**Crystals that contain sodium: elastic constant C11 and Young's modulus**

The elastic constant C11 and Young's modulus of 8 crystals that contain sodium were computed with PET-MAD-S 1.6+D3(BJ) in UPET. The table collects the results.

```
crystal    structure  C11 (GPa)  Young's modulus (GPa)
Na2TiMoO6         R3        213                  71.94
NaSbF4          R-3m        119                  76.82
NaBiF4          R-3m        118                  61.78
KNaSe         P4/nmm         37                  28.18
NaYF4           R-3m        147                  95.12
NaGaTeS          R3m         49                  17.38
NaHgSb      P6_3/mmc         91                  37.18
NaAsF4          R-3m        106                  56.42
```

In general, a higher elastic constant C11 goes with a higher Young's modulus, with some exceptions. An exception is Na2TiMoO6. Its elastic constant C11 is higher than that of NaSbF4 (213 GPa against 119 GPa), but its Young's modulus is lower: 71.94 GPa against 76.82 GPa. NaYF4 has the highest Young's modulus, at 95.12 GPa, and NaGaTeS the lowest, at 17.38 GPa.